**Crystals that contain germanium: mean nearest-neighbour distance, formation energy and density**

For 8 crystals that contain germanium we list here the mean nearest-neighbour distance, formation energy and density, which were obtained from calculations with PET-OMAD-S, carried out in UPET 0.3.1. Unlike the other columns, the mean atomic mass requires no calculation of this kind, since it is fixed by the formula alone.

| crystal | mean nearest-neighbour distance (Å) | formation energy (eV/atom) | mean atomic mass (u) | density (g/cm³) |
|---|---|---|---|---|
| LaIrGe3 (I4mm) | 2.58 | -0.750 | 109.8 | 9.4 |
| Pt4SiGe3 (I4mm) | 2.50 | -0.472 | 128.3 | 13.8 |
| CaAl2Ge2 (P-3m1) | 2.63 | -0.410 | 47.9 | 3.8 |
| Ti2W2Si3Ge (Pmm2) | 2.60 | -0.331 | 77.5 | 8.8 |
| Si5Ge (P2/m) | 2.36 | 0.005 | 35.5 | 2.9 |
| Si5Ge3 (Pmm2) | 2.37 | 0.009 | 44.8 | 3.6 |
| SiGe5Sn2 (R3m) | 2.50 | 0.067 | 78.6 | 5.2 |
| Si4GeC3 (Amm2) | 1.96 | 0.153 | 27.6 | 3.6 |

The formation energies range from -0.750 eV/atom for LaIrGe3 up to 0.153 eV/atom for Si4GeC3. Comparing the formation energy with the mean atomic mass, one finds that a higher formation energy goes with a lower mean atomic mass in most of the table. A departure from this tendency is seen for SiGe5Sn2 and CaAl2Ge2. Of the two, SiGe5Sn2 has the higher formation energy, 0.067 eV/atom compared with -0.410 eV/atom, whereas its mean atomic mass, 78.6 u, is higher than the 47.9 u of CaAl2Ge2.